Table of formation energy, bulk modulus and mean nearest-neighbour distance: crystals that contain silicon

Below are formation energy, bulk modulus and mean nearest-neighbour distance of 7 crystals that contain silicon, all computed with MACE-MPA-0 in MACE.

\begin{tabular}{lrrrr}
\hline
crystal & structure & formation energy (eV/atom) & bulk modulus (GPa) & mean nearest-neighbour distance (Å) \\
\hline
Si2GeSnC & Cm & 0.2975 & 71.76 & 2.09 \\
HfWSiC & R3m & -0.3518 & 139.25 & 2.28 \\
Co3WSi3Ge & R3 & -0.3328 & 202.18 & 2.36 \\
Si10GeSn & Pm & 0.0526 & 79.96 & 2.39 \\
NiPtIr2Si4 & Pm & -0.6514 & 184.60 & 2.39 \\
Co3PtSi2Ge2 & Amm2 & -0.2661 & 151.71 & 2.40 \\
Zr3Ru2WSi3 & Amm2 & -0.8319 & 190.81 & 2.58 \\
\hline
\end{tabular}

Crystals with a higher formation energy mostly have a lower bulk modulus. Compare Co3WSi3Ge with NiPtIr2Si4. With -0.3328 eV/atom, Co3WSi3Ge has the higher formation energy (against -0.6514 eV/atom), yet its bulk modulus of 202.18 GPa is higher than the 184.60 GPa of NiPtIr2Si4. The highest bulk modulus belongs to Co3WSi3Ge (202.18 GPa), the lowest to Si2GeSnC (71.76 GPa).